The table below gives the transverse speed of sound, formation energy and longitudinal speed of sound of 13 crystals that contain tungsten. All values were obtained from MACE-MPA-0 calculations carried out in MACE.

```
crystal,transverse speed of sound (km/s),formation energy (eV/atom),longitudinal speed of sound (km/s)
TaNbWAsP2 (Cm),3.4,-0.61,6.17
HfTa2WC4 (R3m),3.7,-0.57,6.62
SrNiWAs2 (I-4m2),1.8,-0.43,3.68
TiAl2RuW (I4mm),3.2,-0.42,6.10
W3MoSi8 (Cmmm),4.7,-0.40,7.88
WMo3N4 (Fmm2),4.4,-0.34,8.00
Pt3Ir5WMo7 (Pm),3.1,-0.34,5.69
Ta3W3C5 (Cm),3.0,-0.33,5.52
CrAlWC (P6_3mc),3.4,-0.17,6.19
NbW2Mo2 (Fmmm),3.0,-0.06,5.94
CoRu2W (P4/mmm),3.3,-0.02,6.14
Ti2CuW2 (Cm),2.3,0.07,4.50
WSiC2 (Pmn2_1),3.2,0.16,5.95
```

A higher transverse speed of sound is, on the whole, accompanied by a higher longitudinal speed of sound. This tendency is not without exceptions. W3MoSi8 has a higher transverse speed of sound than WMo3N4 (4.7 km/s against 4.4 km/s), yet its longitudinal speed of sound is lower (7.88 km/s against 8.00 km/s). At 4.7 km/s, the transverse speed of sound of W3MoSi8 is the highest in the set. The lowest value, 1.8 km/s, belongs to SrNiWAs2. Separating the table into the 4 crystals that contain molybdenum and the others gives mean transverse speeds of sound of 3.8 km/s and 3.0 km/s respectively.